We ran r2SCAN calculations in the unnamed code for 10 crystals of space group Cm. The table shows the resulting effective electron mass and minimum direct gap. The mean atomic mass is not a calculated result. It follows from the formula.

```
crystal      electron mass (mₑ)  minimum direct gap (eV)  mean atomic mass (u)
ZnCdHg4S6                  0.06                    0.420                    98
Al2SiGeO7                  0.46                    4.552                    24
ZnCu2SiSeS3                0.21                    1.440                    49
Al3In5As4P4                0.10                    1.143                    67
YAlGa2O6                   0.35                    3.720                    35
La5YO9                     1.33                    4.355                    62
Mg2Zn4Te3S3                0.22                    1.236                    66
AlIn4Sb5                   0.03                    0.388                   110
Al7Sb4As3                  0.36                    1.386                    64
Ga3In4AsP6                 0.09                    1.206                    66
```

In most cases, the crystal with the larger minimum direct gap also has the larger effective electron mass. Not all crystals follow this. Al2SiGeO7 has a larger minimum direct gap than La5YO9, 4.552 eV against 4.355 eV. Its effective electron mass, 0.46 mₑ, is still smaller than the 1.33 mₑ of La5YO9. Of all crystals here, La5YO9 has the largest effective electron mass (1.33 mₑ) and AlIn4Sb5 the smallest effective electron mass (0.03 mₑ).